## Elastic constant C44 and elastic constant C13 of crystals that contain palladium

The elastic constant C44 and elastic constant C13 given here for 9 crystals that contain palladium were obtained by calculation, with MEAM as the method and LAMMPS 22 Jul 2025 as the code.

```
crystal  structure  C44 (GPa)  C13 (GPa)
Ni2Pd     P6_3/mmc         35       59.8
Ni4Pd         R-3m         68      111.9
FePd          P3m1         32      117.8
Ni2Pd    CdI2 type         64      118.2
Co6Pd        P-3m1         82      142.1
Ni3Pd2      I4/mmm         91      153.4
Ni2Pd       I4/mmm        103      154.8
Co4Pd       I4/mmm        120      159.4
Co7Pd3        P3m1        102      173.2
```

The highest elastic constant C44 in this set belongs to Co4Pd (120 GPa), and the lowest elastic constant C44 belongs to FePd (32 GPa). In general, a higher elastic constant C44 goes along with a higher elastic constant C13 in these crystals, with some exceptions.

A counterexample appears with Ni2Pd (P6_3/mmc) and FePd: with 35 GPa against 32 GPa, Ni2Pd (P6_3/mmc) has the higher elastic constant C44, and still its elastic constant C13 is lower, at 59.8 GPa compared with 117.8 GPa. If the crystals that contain cobalt are taken separately, their 3 values of elastic constant C44 average 101 GPa, whereas the others average 66 GPa.